Here are 12 crystals that contain barium, each with its shear modulus, Poisson's ratio and elastic constant C11 as calculated using MACE-MPA-0+D3(BJ) in MACE.

```
crystal,shear modulus (GPa),Poisson's ratio,C11 (GPa)
BaSrZrSnO6 (P4/mmm),87.18,0.2539,290.4
BaHfAl2O6 (P4/mmm),95.93,0.2804,285.6
Ba2LaSbO6 (Fm-3m),55.01,0.3041,240.1
Ba2TaBiO6 (Fm-3m),51.61,0.3351,259.4
BaSr2Ti4PbO12 (P4/mmm),104.89,0.2560,326.7
BaHfSb2O8 (P-3m1),17.51,0.3762,116.9
BaZrO3 (cubic perovskite),89.17,0.2603,301.7
BaO (rock salt),36.16,0.2758,127.4
BaTiO3 (cubic perovskite),111.54,0.2434,304.1
Ba2ZrPbO6 (P4/mmm),70.72,0.2722,225.3
Ba2YTaO6 (P4/mmm),80.59,0.2540,243.7
BaSr2Si6N2O12 (P-3),37.05,0.2780,158.8
```

On the whole, crystals with a higher elastic constant C11 also have a higher shear modulus, though the rule is not strict. The trend is not without exceptions. The elastic constant C11 of Ba2TaBiO6 is higher than that of Ba2ZrPbO6, 259.4 GPa compared with 225.3 GPa, but the shear modulus of Ba2TaBiO6 is lower: 51.61 GPa against 70.72 GPa. The shear modulus spans the range from 17.51 GPa for BaHfSb2O8 to 111.54 GPa for BaTiO3.